## Selected crystals of space group P4/nmm and their calculated density and volume per atom

Listed below are 16 crystals of space group P4/nmm together with their density and volume per atom. These quantities were computed with PBE, and the calculations were run in the unnamed code. Of the quantities listed, the mean atomic mass alone is taken from the formula and not from the calculations.

| crystal | mean atomic mass (u) | density (g/cm³) | volume per atom (Å³) |
|---|---|---|---|
| Mg4FeO3 | 25 | 3.6 | 11.6 |
| Ca2Al3O3 | 26 | 2.9 | 15.0 |
| Mg3Zn2O3 | 31 | 4.6 | 11.4 |
| Mg2Zn3O | 43 | 5.0 | 14.5 |
| CoSi | 44 | 6.6 | 10.9 |
| ZrF | 55 | 5.9 | 15.6 |
| Ga2P | 57 | 5.2 | 18.1 |
| HfF2 | 72 | 10.2 | 11.8 |
| GdSeO | 84 | 7.1 | 19.7 |
| TiTe2 | 101 | 6.6 | 25.3 |
| CsLiIr | 111 | 6.1 | 30.1 |
| CsPdMo | 112 | 6.4 | 28.9 |
| GdIrF | 123 | 11.0 | 18.5 |
| AuPd2 | 137 | 13.2 | 17.2 |
| TaPtCl | 137 | 13.2 | 17.2 |
| ZnTl2 | 158 | 9.5 | 27.6 |

Among the crystals in the table, CsLiIr has the largest volume per atom, at 30.1 Å³, and CoSi has the smallest volume per atom, at 10.9 Å³. As a rule, though with some deviations, the crystals whose volume per atom is larger are also those whose mean atomic mass is higher. One deviation concerns TiTe2 and AuPd2. The volume per atom is larger for TiTe2, at 25.3 Å³ against 17.2 Å³, but the mean atomic mass of TiTe2, 101 u, is lower than that of AuPd2, 137 u. In the comparison of GdSeO with TaPtCl, the expected relation is again not observed: GdSeO shows the larger volume per atom (19.7 Å³ versus 17.2 Å³), and yet its mean atomic mass of 84 u is lower than the value of 137 u for TaPtCl. Taken as a group, the 3 crystals that contain magnesium reach a mean volume per atom of 12.5 Å³. The mean for the rest of the table is 19.7 Å³.